The following values of ionisation energy, band gap and electron affinity were obtained by calculation for 16 films that contain silicon. All calculations used HSE06@PBE as implemented in GPAW. The crystal structures had been relaxed beforehand with a different method, r2SCAN.

```
crystal          crystal structure              film  ionisation energy (eV)  band gap (eV)  electron affinity (eV)
Li2SiO3(110)                Cmc2_1             4.7 Å                     6.9            5.4                   1.468
MgSiO3(0001)                   R-3            13.7 Å                     6.3            5.4                   0.880
MgSiN2(010)                 Pna2_1            12.9 Å                     6.4            4.3                   2.050
SnSiO4(110)                 C222_1            15.3 Å                     9.6            4.4                   5.196
Mg2Si(111)            antifluorite            11.0 Å                     3.6            1.0                   2.570
SiGe(11-20)               wurtzite  11.9 Å, H-capped                     4.8            1.8                   3.020
Si3Sn(100)                    P2/m  17.1 Å, H-capped                     4.6            0.9                   3.691
Si5Sn(11-20)                  P3m1   4.0 Å, H-capped                     5.5            2.8                   2.711
Si2N2O(010)                 Cmc2_1             8.3 Å                     7.4            4.5                   2.942
Si3Ge2Sn(11-20)               P3m1   4.0 Å, H-capped                     5.4            2.7                   2.658
Rb2SiF6(110)                 Fm-3m             9.2 Å                     9.9            8.6                   1.234
ZrSiO4(110)               I4_1/amd             4.7 Å                     9.0            5.9                   3.097
LaTaSiGeO8(100)              I-4m2             3.5 Å                     7.9            3.9                   3.953
SiO2(010)                       Cc             8.7 Å                     7.8            3.7                   4.052
Si3Ge(11-20)                   R3m   7.8 Å, H-capped                     5.0            1.8                   3.179
SiC(10-10)                  P6_3mc  10.7 Å, H-capped                     5.6            3.6                   2.000
```

Among these crystals the band gap is largest for Rb2SiF6(110) (8.6 eV) and smallest for Si3Sn(100) (0.9 eV). In general, the band gap is larger where the ionisation energy is higher.

Against the tendency, LaTaSiGeO8(100) shows a higher ionisation energy than MgSiO3(0001) (7.9 eV against 6.3 eV) together with a smaller band gap (3.9 eV against 5.4 eV). Likewise, SnSiO4(110) has the higher ionisation energy when compared with Li2SiO3(110), with 9.6 eV against 6.9 eV. Its band gap is nevertheless smaller: 4.4 eV for SnSiO4(110) and 5.4 eV for Li2SiO3(110).